**Calculated surface energy and mean nearest-neighbour distance: films with (001) faces**

Calculated surface energy and mean nearest-neighbour distance of 14 films with (001) faces are given below. Method: MACE-MPA-0. Program: MACE 0.3.16.

| crystal | crystal structure | film | surface energy (J/m²) | mean nearest-neighbour distance (Å) |
|---|---|---|---|---|
| ZrAg(001) | P4/nmm | 6.5 Å | 2.233 | 2.9019 |
| Au(001) | I4/mmm | 10.1 Å | 1.067 | 2.8348 |
| Pt(001) | fcc | 3.9 Å | 1.909 | 2.7389 |
| W(001) | bcc | 11.1 Å | 4.070 | 2.7192 |
| TiCu(001) | P4/nmm | 5.8 Å | 2.063 | 2.6018 |
| NbSi2(001) | I4/mmm | 8.2 Å | 1.855 | 2.5837 |
| Tc(001) | fcc | 3.9 Å | 2.665 | 2.5361 |
| Fe(001) | bcc | 15.6 Å | 2.496 | 2.4787 |
| PdSe2(001) | Pa-3 | 6.3 Å | 0.169 | 2.4529 |
| Co(001) | fcc | 10.4 Å | 2.612 | 2.4367 |
| CdO(001) | rock salt | 21.2 Å | 0.513 | 2.3779 |
| ZrN(001) | rock salt | 6.8 Å | 1.420 | 2.2597 |
| ZrTi4N5(001) | Immm | 22.7 Å | 2.401 | 2.0990 |
| NbB(001) | Cmcm | 4.7 Å | 3.061 | 2.0554 |

Surface energy: maximum 4.070 J/m² (W(001)), minimum 0.169 J/m² (PdSe2(001)). The data show no clear dependence of mean nearest-neighbour distance on surface energy.